## Calculated transverse speed of sound and elastic constant C33 of crystals of space group P3m1

For each of 11 crystals of space group P3m1, the file records the transverse speed of sound and elastic constant C33 as calculated with PET-OMat-S using UPET 0.3.1.

```
crystal      transverse speed of sound (km/s)  C33 (GPa)
CuAuBiSb                                1.245     117.13
Hg6TeSeS4                               1.404      79.20
MgCdHgTe3                               1.513      56.80
AlIn2Sb2N                               1.639      98.41
Co5NiAg6                                2.057     194.37
Fe2Co7Pd                                2.420     263.95
Al3CoNiAg                               2.774     195.54
Al4Ga2SbAs5                             2.913     127.65
Ge2PbC3                                 3.556     308.17
Al4AsP3                                 4.085     160.68
InB2N3                                  4.197     613.43
```

The values of elastic constant C33 span from 56.80 GPa (MgCdHgTe3) up to 613.43 GPa (InB2N3). In most cases, the entries with a higher elastic constant C33 are also those with a higher transverse speed of sound. One counter-example is Fe2Co7Pd, whose elastic constant C33 of 263.95 GPa is higher than the 160.68 GPa of Al4AsP3. Even so, its transverse speed of sound is lower, at 2.420 km/s compared with 4.085 km/s. The same holds for CuAuBiSb compared with MgCdHgTe3: although the elastic constant C33 of CuAuBiSb (117.13 GPa) is higher than that of MgCdHgTe3 (56.80 GPa), the transverse speed of sound of CuAuBiSb is lower, at 1.245 km/s against 1.513 km/s.